Computed minimum direct gap and mean nearest-neighbour distance for crystals that contain gallium

Calculated values of minimum direct gap and mean nearest-neighbour distance are given below for 9 crystals that contain gallium. All calculations were performed with PBEsol in the unnamed plane-wave code.

| crystal | structure | minimum direct gap (eV) | mean nearest-neighbour distance (Å) |
|---|---|---|---|
| Zn2GaAgSe4 | I-42m | 0.69 | 2.4466 |
| Al2GaAs3 | P3m1 | 1.07 | 2.4540 |
| YGaP2 | P3m1 | 1.10 | 2.4499 |
| Ga2InP3 | I-4m2 | 1.14 | 2.3948 |
| Al3Ga2P5 | I-4m2 | 1.52 | 2.3632 |
| AlGaIn2O6 | P-6m2 | 2.12 | 1.9629 |
| NaGaO2 | Pna2_1 | 2.91 | 1.9563 |
| ScGaO3 | P6_3/mmc | 3.02 | 1.9663 |
| ScGaP2O8 | P-4 | 5.03 | 1.5993 |

Al2GaAs3 shows the largest mean nearest-neighbour distance of the table and ScGaP2O8 the smallest. Where the mean nearest-neighbour distance is larger, the minimum direct gap is usually smaller. An exception is seen for Al2GaAs3 and Zn2GaAgSe4: Al2GaAs3 has the larger mean nearest-neighbour distance of the two (2.4540 Å against 2.4466 Å), yet its minimum direct gap is larger (1.07 eV against 0.69 eV).

Calculations of this kind leave open whether all of these crystals can be made, and some of them exist only on paper.